**Computed density and mean nearest-neighbour distance of crystals that contain molybdenum**

We calculated density and mean nearest-neighbour distance for 11 crystals that contain molybdenum with r2SCAN in the unnamed plane-wave code, and the results are collected in the table below. The average atomic mass needs no calculation of this kind, since the formula fixes it.

| crystal | density (g/cm³) | mean atomic mass (u) | mean nearest-neighbour distance (Å) |
|---|---|---|---|
| CsScMo2O8 (P-3m1) | 3.5 | 41.48 | 1.910 |
| NbAl6Mo (Cmmm) | 4.8 | 43.84 | 2.672 |
| Mo2Si3C5 (Imm2) | 4.9 | 33.62 | 1.920 |
| ScVMo2 (P2/m) | 7.4 | 71.95 | 2.669 |
| TiCrMo2N4 (P2/m) | 7.5 | 43.47 | 2.092 |
| Nb2V3Mo (R-3m) | 7.7 | 72.43 | 2.681 |
| Mo6As5P (P-62m) | 8.6 | 81.77 | 2.508 |
| MoC (NiAs type) | 8.6 | 53.98 | 2.203 |
| CoNiMo6B6 (C2/m) | 8.8 | 54.16 | 2.087 |
| HfMo2N3 (C2/m) | 10.8 | 68.74 | 2.187 |
| WMoC (I-4m2) | 13.1 | 97.27 | 2.080 |

Sorting by density mostly sorts by mean atomic mass as well: crystals with a higher density generally show a higher mean atomic mass. The trend breaks for MoC and ScVMo2. With 8.6 g/cm³ against 7.4 g/cm³, the density of MoC is higher, while its mean atomic mass of 53.98 u is lower than the 71.95 u of ScVMo2. Why is ScVMo2 less dense than MoC despite its heavier atoms? Each atom occupies more space, 16.093 Å³ compared with 10.452 Å³, and that outweighs the extra mass. The density hardly differs between ScVMo2 (7.4 g/cm³) and TiCrMo2N4 (7.5 g/cm³), while the mean atomic mass clearly does (71.95 u and 43.47 u). The highest density in the table belongs to WMoC, at 13.1 g/cm³, and the lowest to CsScMo2O8, at 3.5 g/cm³.